This table contains calculated estimated Vickers hardness and longitudinal speed of sound for 10 crystals of three elements. Method: MACE-MPA-0. Code: MACE.

\begin{tabular}{lrr}
\hline
crystal & estimated Vickers hardness (GPa) & longitudinal speed of sound (km/s) \\
\hline
Si3GeC2 (Imm2) & 10.4 & 8.07 \\
Ga5As2P3 (R3m) & 6.1 & 5.37 \\
In5As4P (Cm) & 3.4 & 4.07 \\
Si5SnN8 (Pm) & 13.1 & 8.73 \\
SiGe4Sn (P2\_1) & 5.3 & 4.74 \\
GeSn6C5 (P31m) & 6.5 & 5.08 \\
Ga4Sb3As (P-43m) & 4.0 & 4.01 \\
Ga4InP5 (I-4) & 6.1 & 5.65 \\
Si5Ge2C3 (Cm) & 8.8 & 7.36 \\
Al8AsP7 (R3) & 6.0 & 7.05 \\
\hline
\end{tabular}

No crystal in the table exceeds Si5SnN8 in longitudinal speed of sound (8.73 km/s), and none falls below Ga4Sb3As (4.01 km/s). A higher longitudinal speed of sound mostly goes with a higher estimated Vickers hardness in these crystals. A deviation: Al8AsP7 has longitudinal speed of sound 7.05 km/s and estimated Vickers hardness 6.0 GPa, while GeSn6C5 has longitudinal speed of sound 5.08 km/s and estimated Vickers hardness 6.5 GPa. Although the longitudinal speed of sound of Al8AsP7 is higher, its estimated Vickers hardness is lower. Averaged over the 4 crystals that contain silicon, the longitudinal speed of sound is 7.23 km/s. The average over the others is 5.21 km/s.